For 16 films that contain oxygen, the following table gives the mean nearest-neighbour distance and surface energy. These values come from calculations with MACE-MPA-0+D3(BJ), carried out in MACE 0.3.16.

```
crystal	crystal structure	film	mean nearest-neighbour distance (Å)	surface energy (J/m²)
ZnPbO2(010)	P2_1/m	5.5 Å	1.952	0.671
GeO2(0001)	P3_221	9.5 Å	1.753	0.824
Ca4Bi2O(100)	I4/mmm	7.1 Å	2.680	0.973
HfGeO4(100)	Cmmm	13.2 Å	1.916	0.996
LuVO4(001)	I4_1/a	5.5 Å	1.825	1.000
ZnCdO2(010)	Pmc2_1	12.0 Å	2.025	1.002
LaNbO4(010)	C2/c	5.7 Å	1.956	1.123
MgSnO2(100)	P4/nmm	7.8 Å	2.034	1.138
ZnO(10-10)	wurtzite	11.4 Å	1.944	1.209
GeSnO4(110)	I4_1md	9.2 Å	1.905	1.260
Ga2O3(0001)	R-3c	6.7 Å	1.874	1.268
Ti2O3(100)	Pnma	3.9 Å	1.968	1.288
SrTiO3(100)	I4/mcm	8.3 Å	2.012	1.371
MgZn3O4(010)	Cm	4.9 Å	1.923	1.376
MgZnO2(11-20)	P3m1	4.9 Å	1.926	1.491
TaNO(001)	P2_1/c	5.2 Å	1.951	1.671
```

Of all the crystals in the table, Ca4Bi2O(100) has the largest mean nearest-neighbour distance, at 2.680 Å, whereas GeO2(0001) has the smallest mean nearest-neighbour distance, at 1.753 Å. The surface energy does not appear to follow the mean nearest-neighbour distance in any clear way for these crystals. A close similarity in mean nearest-neighbour distance does not guarantee one in surface energy. ZnPbO2(010) (1.952 Å) and ZnO(10-10) (1.944 Å) are a case in point, with a surface energy of 0.671 J/m² and 1.209 J/m².